The density of states near the Fermi level and work function of 7 films that contain silicon were computed with VASP, using PBEsol, and are shown in the following table. The calculations used structures that had first been relaxed with LDA.

| crystal | crystal structure | film | DOS within 0.2 eV of the Fermi level (states/eV per atom) | work function (eV) |
|---|---|---|---|---|
| NiPtSi2(110) | Pmc2_1 | 8.8 Å | 0.36 | 4.815 |
| NiSiAs(110) | half-Heusler | 9.9 Å | 0.46 | 4.784 |
| ScCoSi(010) | Pnma | 3.9 Å | 0.93 | 3.513 |
| WMoSi4(100) | Cmmm | 11.2 Å | 0.42 | 4.324 |
| TiSi(010) | Pnma | 7.2 Å | 0.68 | 4.014 |
| VSi2(001) | Fddd | 6.2 Å | 1.05 | 4.255 |
| TaSi2(0001) | P6_222 | 10.9 Å | 0.69 | 4.237 |

The highest density of states near the Fermi level in the table belongs to VSi2(001), at 1.05 states/eV per atom. The lowest belongs to NiPtSi2(110), at 0.36 states/eV per atom. On the whole, a higher density of states near the Fermi level goes together with a smaller work function in this table. One exception is VSi2(001). Its density of states near the Fermi level is higher than that of TiSi(010) (1.05 states/eV per atom against 0.68 states/eV per atom), and still its work function, at 4.255 eV, is larger than that of TiSi(010), at 4.014 eV.